### Computed density, band gap and mean nearest-neighbour distance of crystals that contain oxygen

Calculations with r2SCAN in VASP 6.6.1 provided the density, band gap and mean nearest-neighbour distance of the 13 crystals that contain oxygen collected in the following table. The column for mean atomic mass is derived from the composition of each crystal rather than from the calculations.

| crystal | structure | mean atomic mass (u) | density (g/cm³) | band gap (eV) | mean nearest-neighbour distance (Å) |
|---|---|---|---|---|---|
| TiNbPb2O6 | P4/mmm | 65.12 | 8.43 | 0.0 | 2.1420 |
| MgZnCd2O4 | Pm | 47.31 | 5.62 | 0.9 | 2.0257 |
| Sr2OF2 | Cmmm | 45.85 | 4.49 | 3.3 | 2.4697 |
| LaTi2TaO8 | I-4m2 | 45.30 | 5.71 | 2.9 | 1.8876 |
| K2ZrWO6 | P4/mmm | 44.93 | 5.60 | 0.0 | 2.1319 |
| Rb2KNb3O9 | P3m1 | 42.18 | 5.20 | 2.9 | 2.0680 |
| ZrHfTiSiO8 | P2 | 39.47 | 5.50 | 3.1 | 1.8788 |
| Sc3TaO7 | C222_1 | 38.89 | 5.51 | 3.9 | 2.0219 |
| Sc2CdO4 | spinel | 38.05 | 4.81 | 3.4 | 2.1362 |
| ZnCr2O4 | spinel | 33.34 | 5.32 | 2.2 | 1.9806 |
| Al3GaCu4O8 | C2/m | 33.30 | 5.44 | 2.0 | 1.8778 |
| YScAl2O6 | P2_1/c | 28.38 | 4.11 | 3.9 | 1.8361 |
| Si3CO8 | C2/m | 18.69 | 4.08 | 3.5 | 1.6537 |

The mean nearest-neighbour distance and the mean atomic mass vary largely in the same direction: a larger mean nearest-neighbour distance usually coincides with a higher mean atomic mass. A counterexample is provided by Sc2CdO4 and LaTi2TaO8. With a mean nearest-neighbour distance of 2.1362 Å, Sc2CdO4 exceeds the 1.8876 Å of LaTi2TaO8 in this respect, yet its mean atomic mass is lower: 38.05 u, as opposed to 45.30 u for LaTi2TaO8. TiNbPb2O6 and K2ZrWO6 have nearly the same mean nearest-neighbour distance, 2.1420 Å and 2.1319 Å, yet their mean atomic masses differ clearly, at 65.12 u and 44.93 u.